The table lists the work function and density of states near the Fermi level of 6 sheets that contain selenium, calculated with PBEsol in VASP 6.6.1. Structural relaxation was performed with PBE+D3(BJ) before the property calculations.

| crystal | form | work function (eV) | DOS within 0.2 eV of the Fermi level (states/eV per atom) |
|---|---|---|---|
| TiSnSe4 | 2 layers | 5.756 | 0.23 |
| MoSnSe2S2 | 2 layers | 5.645 | 0.36 |
| Hf3SnSe8 | 2 layers | 5.745 | 0.14 |
| TiSe2 | single layer | 5.355 | 0.32 |
| GeSeS | 4 layers | 5.713 | 0.15 |
| NbSnSe2S2 | 3 layers | 5.471 | 0.40 |

The work function of TiSnSe4, 5.756 eV, is the maximum of the set. The minimum, 5.355 eV, belongs to TiSe2. A higher density of states near the Fermi level is mostly accompanied by a smaller work function. For TiSnSe4 and Hf3SnSe8 the trend does not hold: TiSnSe4 has the higher density of states near the Fermi level (0.23 states/eV per atom, 0.14 states/eV per atom for Hf3SnSe8), and its work function of 5.756 eV is larger than the 5.745 eV of Hf3SnSe8.